## Results for lanthanum-doped crystals that contain oxygen: change in volume per atom and distance to the site's neighbours

The values in the table come from r2SCAN calculations in VASP and give the change in volume per atom and distance to the site's neighbours of 16 lanthanum-doped crystals that contain oxygen.

| crystal | crystal structure | defect | change in volume (%) | mean distance to neighbours (Å) |
|---|---|---|---|---|
| MgCd3O4 | Amm2 | La-doped, cell of 32 atoms | 3.7 | 2.30 |
| HfSnO4 | Pmn2_1 | La-doped, cell of 24 atoms | 5.7 | 2.34 |
| MgZnO2 | P4/mmm | La-doped, cell of 32 atoms | 8.2 | 2.34 |
| ScBiO3 | R3c | La-doped, cell of 30 atoms | 4.5 | 2.39 |
| ScNbO4 | P2/c | La-doped, cell of 24 atoms | 4.2 | 2.39 |
| YAlO3 | Imma | La-doped, cell of 40 atoms | 1.1 | 2.43 |
| Sc2Si2O7 | C2/m | La-doped, cell of 33 atoms | 2.8 | 2.46 |
| LuVO4 | I4_1/a | La-doped, cell of 24 atoms | 4.3 | 2.46 |
| Y2TaNbO8 | C2 | La-doped, cell of 24 atoms | 3.1 | 2.46 |
| ThSiO4 | I4_1/amd | La-doped, cell of 48 atoms | 0.5 | 2.48 |
| CaH2CClO3 | C2/m | La-doped, cell of 32 atoms | 2.5 | 2.51 |
| BaZnSO | Cmcm | La-doped, cell of 32 atoms | -1.4 | 2.54 |
| SrTiO3 | cubic perovskite | La-doped, cell of 40 atoms | 0.2 | 2.72 |
| Ba2H3NO6 | P-62m | La-doped, cell of 24 atoms | -6.7 | 2.73 |
| Ba2TaGaO6 | Fm-3m | La-doped, cell of 40 atoms | -0.7 | 2.77 |
| Sr2ZrTiO6 | I4/m | La-doped, cell of 40 atoms | 0.2 | 2.80 |

The distance to the site's neighbours ranges from 2.30 Å for La-doped MgCd3O4 to 2.80 Å for La-doped Sr2ZrTiO6. In most cases, a crystal with a larger change in volume per atom has a smaller distance to the site's neighbours. Compared with La-doped MgCd3O4, La-doped ScBiO3 has a larger change in volume per atom, 4.5 % against 3.7 %, but a distance to the site's neighbours that is larger, 2.39 Å against 2.30 Å. Of the crystals in the table, 3 contain barium. Their mean distance to the site's neighbours is 2.68 Å, that of the others 2.47 Å.